For 10 crystals of two elements we calculated the maximum atomic spin moment, density of states near the Fermi level and mean nearest-neighbour distance with PBEsol, using the unnamed plane-wave code, and the results are collected in the following table.

| crystal | structure | max. spin moment of an atom (μB) | DOS within 0.2 eV of the Fermi level (states/eV per atom) | mean nearest-neighbour distance (Å) |
|---|---|---|---|---|
| MnP | Pnma | 1.24 | 0.65 | 2.242 |
| FeCo5 | P-6m2 | 2.14 | 1.00 | 2.437 |
| FePb | P2_13 | 2.34 | 1.18 | 2.715 |
| AlCo2 | P-3m1 | 1.70 | 1.07 | 2.412 |
| MgRu2 | cubic Laves | 0.40 | 1.32 | 2.694 |
| ErHf | WC type | 2.47 | 3.89 | 3.225 |
| CoMo7 | Cmmm | 1.31 | 0.86 | 2.654 |
| AlFe3 | Fm-3m | 2.35 | 0.89 | 2.452 |
| Mn3As2 | C2/m | 2.79 | 0.87 | 2.412 |
| ErGa3 | Cu3Au type | 2.51 | 2.32 | 2.944 |

ErHf has the largest mean nearest-neighbour distance here, 3.225 Å, while MnP has the smallest mean nearest-neighbour distance, 2.242 Å. Crystals with a larger mean nearest-neighbour distance mostly have a higher density of states near the Fermi level as well. Not every pair fits. CoMo7 has a mean nearest-neighbour distance of 2.654 Å and AlCo2 one of 2.412 Å, so the mean nearest-neighbour distance of CoMo7 is larger, but the density of states near the Fermi level of CoMo7 is lower: 0.86 states/eV per atom, compared with 1.07 states/eV per atom for AlCo2.